### Band gap and density of crystals that contain lithium

This table covers 11 crystals that contain lithium. It gives their band gap and density, calculated with PBE. The program was VASP. Expect the PBE band gaps to be smaller than measured values. With PBE, volumes usually come out slightly above measured values. Densities come out slightly below.

| crystal | structure | band gap (eV) | density (g/cm³) |
|---|---|---|---|
| Li6S2ICl | P4/mmm | 3.717 | 2.196 |
| LiZnPS4 | I-4 | 2.729 | 2.505 |
| Li2ZnCl4 | spinel | 4.142 | 2.594 |
| Li2CdSiSe4 | I-4 | 2.314 | 3.913 |
| Li5In3O4 | Pm | 0.379 | 3.953 |
| Li2ZrN2 | P-3m1 | 1.710 | 4.321 |
| LiAgF2 | I-42d | 1.335 | 4.590 |
| BaLiScTeO6 | F-43m | 1.478 | 5.520 |
| LiCuSn2 | P-3m1 | 0.000 | 5.975 |
| LiIn2Cu3 | P6_3/mmc | 0.000 | 6.264 |
| Li2InPb | Pmmm | 0.000 | 6.543 |

The mean band gap is 0.126 eV for the 3 crystals that contain indium, and 2.178 eV for the rest. The band gap and the density tend to move in opposite directions. A larger band gap usually comes with a lower density. Not every pair fits. For BaLiScTeO6 the band gap is 1.478 eV and the density is 5.520 g/cm³. For Li5In3O4 they are 0.379 eV and 3.953 g/cm³. The density of BaLiScTeO6 is higher, although its band gap is larger.